What follows is a table of 10 crystals that contain yttrium together with their band gap, density and volume per atom. The values are not measured but calculated, using PBE as implemented in CP2K.

| crystal | structure | band gap (eV) | density (g/cm³) | volume per atom (Å³) |
|---|---|---|---|---|
| YTi2S4I | P4/mmm | 0.000 | 3.6 | 25.6 |
| YAl2Ge2 | P-3m1 | 0.000 | 4.5 | 21.2 |
| YAlGe | I4_1md | 0.000 | 4.9 | 21.2 |
| YAl3 | P6_3/mmc | 0.000 | 3.6 | 19.7 |
| YAlNi | P-62m | 0.000 | 5.3 | 18.3 |
| Ba2YNbO6 | Fm-3m | 2.925 | 5.9 | 15.6 |
| YGa3N4 | Pm-3m | 0.000 | 6.3 | 11.6 |
| YTi2NbO8 | I-4 | 2.347 | 5.0 | 11.2 |
| YAl2InN4 | P2/m | 1.197 | 5.8 | 11.2 |
| YAlO3 | I4/mcm | 3.700 | 5.3 | 10.3 |

The band gap and the volume per atom tend to run in opposite directions: where the band gap is larger, the volume per atom is mostly smaller. A departure from this tendency is seen for Ba2YNbO6 and YAl2InN4. Of the two, Ba2YNbO6 has the larger band gap, 2.925 eV compared with 1.197 eV, whereas its volume per atom, 15.6 Å³, is larger than the 11.2 Å³ of YAl2InN4. The 3 crystals that contain oxygen have a mean volume per atom of 12.4 Å³, whereas the others average 18.4 Å³.